The table lists the minimum direct gaps of 8 crystals that contain tantalum, calculated with r2SCAN+D3(BJ)-ATM in the unnamed code. These calculations were performed on structures that had already been relaxed at the r2SCAN level. No calculation is required for the mean atomic mass, which is fixed by the formula.

```
crystal    structure  mean atomic mass (u)  minimum direct gap (eV)
TaNbV2O10         Pm                  38.3                    2.218
Sc2TaNbO8        I-4                  41.0                    4.192
ScTaO4          C2/c                  48.3                    4.432
LuTaO4          C2/c                  70.0                    4.757
LaTaO4          C2/c                  64.0                    4.801
YTaO4           C2/c                  55.6                    4.819
Sr3Ta2O8        R-3m                  57.9                    4.892
Ba3Ta2O8        R-3m                  69.4                    5.280
```

The minimum direct gap and the mean atomic mass largely increase together: the higher the mean atomic mass, the larger the minimum direct gap in most cases. An exception to this tendency is LuTaO4: its mean atomic mass is higher than that of Sr3Ta2O8 (70.0 u against 57.9 u), yet its minimum direct gap is smaller (4.757 eV against 4.892 eV). At the upper end of the range of minimum direct gap lies Ba3Ta2O8 with 5.280 eV. At the lower end lies TaNbV2O10 with 2.218 eV. For the series ScTaO4 4.432 eV, YTaO4 4.819 eV, LaTaO4 4.801 eV, where only one element changes down its group, the minimum direct gap is not found to vary monotonically.